For 20 crystals of space group Pmm2 that contain oxygen, the density, band gap and lattice parameter a were calculated with LDA, using SIESTA 5.4.2, and are collected in the table.

```
crystal    density (g/cm³)  band gap (eV)   a (Å)
BaZr2PbO6              7.3          3.310  4.1316
BaSrZr2O6              6.0          3.165  4.1211
ScTaSn2O6              7.1          1.600  3.9344
TaPb2BiO6              9.2          1.141  3.9005
TaSn2BiO6              7.6          1.383  3.8426
TaNbO5                 6.2          1.602  3.8084
Ta2O5                  8.7          1.862  3.7963
Nb2O5                  5.2          1.248  3.7925
ZnSn3O4                6.0          0.463  3.7578
MgSnI2O2               5.6          0.000  3.6763
Ca2In2O5               4.8          1.255  3.6016
In2BrClO2              5.3          2.028  3.5680
V2O5                   4.3          0.000  3.5399
Zr2HfTiO8              7.3          1.758  3.5245
CsTiSeO                4.6          0.000  3.4978
MgGeI2O2               5.3          0.000  3.4810
RbTiSeO                4.0          0.000  3.4696
KTiSeO                 3.4          0.000  3.4579
CdGeBr2O2              5.8          0.000  3.3970
KGaSO                  3.3          0.000  3.2568
```

The largest lattice parameter a in the table is found for BaZr2PbO6 (4.1316 Å), the smallest for KGaSO (3.2568 Å). Where the lattice parameter a is larger, the band gap is usually larger too. One exception is given by TaPb2BiO6 and In2BrClO2, with values of lattice parameter a of 3.9005 Å and 3.5680 Å and values of band gap of 1.141 eV and 2.028 eV. Here the crystal with the larger lattice parameter a, TaPb2BiO6, has the smaller band gap.